In the table that follows, each of 10 crystals of space group P3m1 that contain tellurium is listed with its elastic constant C12, lattice parameter a and elastic constant C33, as calculated in CP2K 2026.2 with PBE.

| crystal | C12 (GPa) | a (Å) | C33 (GPa) |
|---|---|---|---|
| CdHg2Te3 | 26.39 | 4.7222 | 57.0 |
| CdPbTe2 | 19.16 | 4.6955 | 38.9 |
| CdHg2Te2Se | 28.62 | 4.6258 | 60.8 |
| Cd3Te2Se | 27.96 | 4.5966 | 62.3 |
| ZnCdHgTe3 | 27.19 | 4.5949 | 70.8 |
| Cd2HgTe2S | 28.92 | 4.5528 | 65.7 |
| Cd2TeSe | 31.34 | 4.5394 | 66.5 |
| CdHgTeS | 32.70 | 4.4769 | 71.4 |
| Hg4TeSeS2 | 35.67 | 4.4178 | 72.1 |
| Cd4TeSeS2 | 36.41 | 4.3844 | 74.2 |

The lattice parameter a ranges from 4.3844 Å for Cd4TeSeS2 up to 4.7222 Å for CdHg2Te3. If we order the crystals by elastic constant C33, the lattice parameter a mostly decreases along the list, so a higher elastic constant C33 tends to come with a smaller lattice parameter a.

One exception is CdHg2Te3 compared with CdPbTe2. Its elastic constant C33 of 57.0 GPa exceeds the 38.9 GPa of CdPbTe2, while its lattice parameter a of 4.7222 Å is larger than the 4.6955 Å of CdPbTe2. For the 4 crystals that contain sulfur, the lattice parameter a averages 4.4580 Å, whereas the remaining crystals have a mean of 4.6291 Å.